Calculations with PBE in VASP give the mean nearest-neighbour distance and band gap of the 7 films that contain lutetium listed below.

| crystal | crystal structure | film | mean nearest-neighbour distance (Å) | band gap (eV) |
|---|---|---|---|---|
| Lu2Si2O7(110) | C2/m | 10.7 Å | 1.742 | 4.013 |
| LuAlO3(11-20) | R3c | 5.2 Å | 1.923 | 3.352 |
| LuYV2O8(100) | I-4m2 | 7.1 Å | 1.801 | 2.990 |
| Na2LaLuS4(010) | C2/m | 10.1 Å | 2.713 | 2.132 |
| LuY2Ni3Sb3(11-20) | P3m1 | 4.5 Å | 2.544 | 0.319 |
| LaLuSb2(001) | – | 13 Å, Lu at the surface | 3.113 | 0.000 |
| Li2LuMg(110) | Heusler | 7.5 Å | 2.947 | 0.000 |

As a rule, though not without exceptions, a larger mean nearest-neighbour distance goes with a smaller band gap in this table. The tendency does not hold for LuAlO3(11-20) and LuYV2O8(100). The mean nearest-neighbour distance of LuAlO3(11-20) is larger (1.923 Å against 1.801 Å), but its band gap is larger (3.352 eV against 2.990 eV). Of all entries, LaLuSb2(001) shows the largest mean nearest-neighbour distance and Lu2Si2O7(110) the smallest mean nearest-neighbour distance.